Computed densities of states near the Fermi level of crystals that contain sulfur

Here we list densities of states near the Fermi level for 9 crystals that contain sulfur. The calculations used revPBE and were run in PySCF 2.15.1. The crystal structures were relaxed with PBEsol before these calculations. Note on mean atomic mass: it is derived from the formula alone.

```
crystal,structure,mean atomic mass (u),DOS within 0.2 eV of the Fermi level (states/eV per atom)
Hg3Te2S,P-3m1,148,0.47
YS,rock salt,60,0.43
Al3AsS3,R3m,36,0.43
HgPbTeS,P4/mmm,142,0.33
HgS,NiAs type,116,0.21
HgS,P3_121,116,0.30
Cd3SnS4,P4/mmm,73,0.10
Cd3Te2S,P-3m1,104,0.26
SmS,rock salt,91,0.57
```

The highest density of states near the Fermi level belongs to SmS (0.57 states/eV per atom). The lowest density of states near the Fermi level belongs to Cd3SnS4 (0.10 states/eV per atom). Knowing the density of states near the Fermi level of a crystal here does not help predict its mean atomic mass.